### Overview of the calculated minimum direct gap and density of crystals of space group P2

Calculations with r2SCAN in the unnamed code were carried out for 13 crystals of space group P2. The resulting minimum direct gap and density are summarized in the table.

```
crystal     minimum direct gap (eV)  density (g/cm³)
SiGeSn2O8                      2.91              6.4
SiGeO4                         5.16              3.5
MgTa2SiO8                      4.19              7.4
ZrSn3O8                        3.19              6.6
HfTi2SnO8                      3.58              5.7
ZrTi3O8                        3.17              4.7
HfSiO4                         5.27              4.9
HfSiSn2O8                      3.26              7.3
Zn6TeSe3S2                     1.00              5.5
Hf3SnO8                        4.53              8.9
Pb6TeSe3S2                     0.71              7.8
Hf3SnS8                        0.83              5.7
SnSiO4                         2.90              4.2
```

The density and the minimum direct gap do not appear to be related in any systematic way here. When the table is divided into the 3 crystals that contain sulfur and the others, mean minimum direct gaps of 0.85 eV and 3.82 eV are found, respectively.